The table gives surface energy and mean nearest-neighbour distance of 11 films with (10-10) faces. These are calculated values, obtained with PBE in VASP 6.6.1.

```
crystal         crystal structure    film  surface energy (J/m²)  mean nearest-neighbour distance (Å)
ZrHf2C3(10-10)              P-3m1  11.4 Å                  3.841                               2.2226
NbReSi(10-10)               P-62m  17.8 Å                  2.559                               2.5284
CoPd(10-10)                  R-3m   3.9 Å                  1.706                               2.4959
AlNi(10-10)                  R-3m   6.3 Å                  1.411                               2.4311
LaZnNi(10-10)               P-62m  18.9 Å                  1.127                               2.7310
Ni2Ge3(10-10)               P-3m1   7.0 Å                  0.954                               2.3492
CaAgP(10-10)                P-62m  18.3 Å                  0.947                               2.7338
MgS(10-10)                 P6_3mc   3.5 Å                  0.722                               2.2905
HfTa2O6(10-10)              P-3m1  12.6 Å                  0.423                               2.0171
CuSe(10-10)             NiAs type  13.4 Å                  0.404                               2.5573
CdPbSeS(10-10)             P6_3mc   7.1 Å                  0.103                               2.6648
```

Knowing the mean nearest-neighbour distance of a crystal in this table does not help predict its surface energy. ZrHf2C3(10-10) has the highest surface energy in the table, at 3.841 J/m². CdPbSeS(10-10) has the lowest, at 0.103 J/m².